Below are density and mean nearest-neighbour distance of 19 crystals that contain titanium. None of the values is measured. They were computed in VASP 6.6.1 with r2SCAN. Mean atomic mass comes from the chemical formula, not from the calculations.

| crystal | structure | mean atomic mass (u) | density (g/cm³) | mean nearest-neighbour distance (Å) |
|---|---|---|---|---|
| HfTiTa2N4 | P2/m | 81 | 12.604 | 2.1827 |
| Ti2AlW2C3 | P3m1 | 66 | 9.165 | 2.2107 |
| TiNbPb2O6 | P4/mmm | 65 | 8.430 | 2.1420 |
| HfTi2Pb3O9 | Pm | 69 | 8.711 | 2.0277 |
| HfTiV2Mo8 | Pmm2 | 91 | 9.057 | 2.7344 |
| Ti2CN | P4/mmm | 30 | 5.147 | 2.1409 |
| TiGe3O8 | C2/m | 33 | 5.655 | 1.8921 |
| TiCrCuS4 | Imma | 42 | 3.951 | 2.3028 |
| TiAl | P4/nmm | 37 | 3.806 | 2.8294 |
| ZrHfTiO6 | Imm2 | 46 | 7.404 | 2.1220 |
| Li8TiSnO8 | Amm2 | 19 | 3.187 | 1.9030 |
| Ca4TiRuO8 | Cmmm | 31 | 4.122 | 2.0247 |
| Ti4CN3 | Pm-3m | 31 | 5.273 | 2.1301 |
| Hf2Ti5N7 | C2/m | 50 | 8.086 | 2.1424 |
| CaTiO3 | R-3 | 27 | 3.706 | 1.9690 |
| TiMoN2 | Cc | 43 | 7.195 | 2.1331 |
| Hf3TiN4 | R-3m | 80 | 12.019 | 2.2198 |
| CaTiN2 | I-42d | 29 | 3.351 | 2.0478 |
| TiAlBi2O6 | Fm-3m | 59 | 8.572 | 2.0628 |

The density spans from 3.187 g/cm³ for Li8TiSnO8 to 12.604 g/cm³ for HfTiTa2N4. The trend is positive. A higher mean atomic mass usually comes with a higher density. Compare TiCrCuS4 with Ti4CN3. The mean atomic mass of TiCrCuS4 is higher, at 42 u against 31 u. The density of TiCrCuS4 is lower, at 3.951 g/cm³ against 5.273 g/cm³. This breaks the trend. TiCrCuS4 is less dense than Ti4CN3. This holds despite its heavier atoms. The volume per atom of TiCrCuS4 is 17.509 Å³. For Ti4CN3 it is 9.664 Å³. Since density is mean atomic mass divided by volume per atom, this explains the result. Another departure involves TiAl and Ti2CN. With 37 u, TiAl exceeds the 30 u of Ti2CN in mean atomic mass. The density of TiAl still does not follow. At 3.806 g/cm³, it is lower than the 5.147 g/cm³ of Ti2CN. TiAl is the less dense crystal. Its mean atomic mass is higher than that of Ti2CN. The cause is volume. TiAl has 16.326 Å³ per atom, Ti2CN only 9.820 Å³. Density follows from mean atomic mass over volume per atom. The 6 crystals that contain hafnium have a mean density of 9.647 g/cm³. The others average 5.505 g/cm³.